Table of shear modulus, bulk modulus and Fermi velocity for crystals of three elements

For 11 crystals of three elements, the table gives the shear modulus, bulk modulus and Fermi velocity as calculated with r2SCAN in the unnamed plane-wave code. The mean atomic mass follows from the formula alone and was not calculated.

| crystal | shear modulus (GPa) | mean atomic mass (u) | bulk modulus (GPa) | mean Fermi velocity (×10⁵ m/s) |
|---|---|---|---|---|
| NbNiSi (half-Heusler) | 79 | 59.89 | 189 | 3.27 |
| HfTiN2 (P4/mmm) | 183 | 63.59 | 282 | 7.54 |
| AlCuRh (half-Heusler) | 5 | 64.48 | 150 | 6.08 |
| Al2RhIr (P3m1) | 70 | 87.27 | 176 | 5.15 |
| AlCu2Pt (P-3m1) | 68 | 87.29 | 170 | 6.38 |
| TaNiSi (half-Heusler) | 82 | 89.24 | 202 | 4.01 |
| NiCu2Pt (I4/mmm) | 57 | 95.22 | 204 | 3.59 |
| Zn2AgAu (Heusler) | 26 | 108.90 | 124 | 14.89 |
| AlCuIr2 (P3m1) | 120 | 118.74 | 237 | 2.88 |
| TiTaW2 (P4mm) | 69 | 149.12 | 212 | 4.27 |
| TaW2Mo (P4mm) | 125 | 161.15 | 278 | 7.62 |

At 282 GPa, the bulk modulus of HfTiN2 is the highest in the table. At 124 GPa, that of Zn2AgAu is the lowest. In most cases, a crystal with a higher shear modulus also has a higher bulk modulus. Al2RhIr goes against this: its shear modulus is higher than that of NiCu2Pt (70 GPa against 57 GPa), yet its bulk modulus is lower (176 GPa against 204 GPa).